### Density and formation energy of crystals of space group Amm2 that contain chlorine

Below are PBE values of density and formation energy for 14 crystals of space group Amm2 that contain chlorine, obtained with VASP.

| crystal | density (g/cm³) | formation energy (eV/atom) |
|---|---|---|
| Sr2Zr2Sb3Cl3 | 4.4 | −1.15 |
| Cs2Pb2Br3Cl3 | 4.4 | −1.49 |
| Li2Ta2P3Cl3 | 5.1 | −0.59 |
| Ta2Ag2P3Cl3 | 6.5 | −0.35 |
| Sr2Zr2Bi3Cl3 | 5.4 | −1.03 |
| Li5PS4Cl2 | 1.9 | −1.24 |
| Sr2Zr2P3Cl3 | 3.7 | −1.39 |
| CsPbCl3 | 4.0 | −1.57 |
| Cs2AgAuI3Cl3 | 4.5 | −0.98 |
| K5PS4Cl2 | 1.8 | −1.29 |
| Sr2Zr2As3Cl3 | 4.2 | −1.34 |
| Cs2Sn2Br3Cl3 | 3.7 | −1.41 |
| Ta2Au2P3Cl3 | 8.1 | −0.37 |
| Na2Ta2P3Cl3 | 4.8 | −0.53 |

The formation energy is highest for Ta2Ag2P3Cl3, at −0.35 eV/atom, and lowest for CsPbCl3, at −1.57 eV/atom. A higher formation energy tends to go with a higher density. An exception is Li5PS4Cl2: its formation energy is higher than that of Cs2Pb2Br3Cl3 (−1.24 eV/atom against −1.49 eV/atom), yet its density is lower (1.9 g/cm³ against 4.4 g/cm³). The mean formation energy is −0.46 eV/atom for the 4 crystals that contain tantalum and −1.29 eV/atom for all others. With only one element changing down its group, the formation energy climbs throughout: Sr2Zr2P3Cl3 −1.39 eV/atom, Sr2Zr2As3Cl3 −1.34 eV/atom, Sr2Zr2Sb3Cl3 −1.15 eV/atom, Sr2Zr2Bi3Cl3 −1.03 eV/atom.

Densities from PBE are usually slightly too low, since its volumes are slightly larger than measured.